The table lists the surface energy and mean nearest-neighbour distance of 8 films with (10-10) faces. All values were calculated with rigid-ion Morse in LAMMPS.

| crystal | crystal structure | film | surface energy (J/m²) | mean nearest-neighbour distance (Å) |
|---|---|---|---|---|
| AlCuO2(10-10) | P6_3/mmc | 4.9 Å | 1.115 | 1.8114 |
| BaZnO2(10-10) | P3_121 | 6.8 Å | 1.127 | 2.0960 |
| ZnO(10-10) | wurtzite | 5.6 Å | 1.212 | 1.9060 |
| MgO(10-10) | wurtzite | 11.4 Å | 1.221 | 1.9566 |
| MgZn5O6(10-10) | P31m | 4.9 Å | 1.278 | 1.9258 |
| MgZnO2(10-10) | R-3m | 3.5 Å | 1.825 | 1.9865 |
| ZrGe2O6(10-10) | P-31m | 12.7 Å | 2.278 | 1.8481 |
| Mg2ZnO3(10-10) | P-3m1 | 7.8 Å | 2.768 | 1.9682 |

The mean nearest-neighbour distance is largest for BaZnO2(10-10), at 2.0960 Å. It is smallest for AlCuO2(10-10), at 1.8114 Å. In this set, the surface energy does not follow the mean nearest-neighbour distance in any clear way.